The table below lists the static permittivity, minimum optical phonon frequency, density and birefringence of 16 crystals of four elements. All values were calculated with PBEsol in VASP.

| crystal | structure | static relative permittivity | min. optical phonon at Γ (cm⁻¹) | density (g/cm³) | birefringence, extraordinary less ordinary index |
|---|---|---|---|---|---|
| CaMoSnO6 | P312 | 25.43 | 45.2 | 4.874 | -0.4089 |
| CaBiAsO6 | P312 | 12.03 | 103.1 | 5.885 | -0.3604 |
| K2CdSe2O6 | R-3m | 9.90 | -47.1 | 4.157 | -0.2117 |
| MgScS2I | I-4m2 | 18.91 | 49.0 | 3.294 | -0.1152 |
| Ti2GePbO6 | P4mm | 76.46 | 14.1 | 6.051 | -0.0608 |
| BeAl2SiN4 | I-42m | 8.91 | 368.0 | 3.236 | -0.0002 |
| Mg4HfSiO8 | F-43m | 9.37 | 149.2 | 4.891 | 0.0000 |
| Cs2NaScCl6 | Fm-3m | 8.39 | 34.1 | 3.212 | 0.0000 |
| MgZrAlIr | F-43m | 37.23 | 150.8 | 8.501 | 0.0000 |
| Ba2AlSbO6 | Fm-3m | 16.96 | 136.9 | 6.873 | 0.0000 |
| Ba2CaTeO6 | I4/m | 18.25 | 26.6 | 6.083 | 0.0082 |
| AlGa2BN4 | P-42m | 10.33 | 199.8 | 5.057 | 0.0302 |
| ZrHfSi2O8 | P-4m2 | 16.59 | 67.8 | 5.551 | 0.0475 |
| Be4CdSe2S3 | R3m | 8.31 | 46.8 | 3.892 | 0.0897 |
| KNa2AgO2 | I4mm | 8.93 | 84.0 | 3.417 | 0.1036 |
| Hf2SiSnO8 | I-4m2 | 38.24 | 48.0 | 7.390 | 0.1306 |

- The highest static permittivity in the table is found for Ti2GePbO6 (76.46), and the lowest static permittivity for Be4CdSe2S3 (8.31).
- In general, the density tends to be higher where the static permittivity is higher. This is a tendency, not a strict rule.
- An exception to this tendency is formed by MgScS2I and Mg4HfSiO8. The static permittivity of MgScS2I is higher (18.91 against 9.37), yet its density (3.294 g/cm³) is lower than that of Mg4HfSiO8 (4.891 g/cm³).
- A further exception is found for CaMoSnO6 and CaBiAsO6. The higher static permittivity is held by CaMoSnO6 (25.43 against 12.03), yet its density is lower: 4.874 g/cm³ compared with 5.885 g/cm³ for CaBiAsO6.

By convention, imaginary phonon frequencies are listed here as negative numbers. If one of them appears, it is concluded that the structure is not stable in the form given.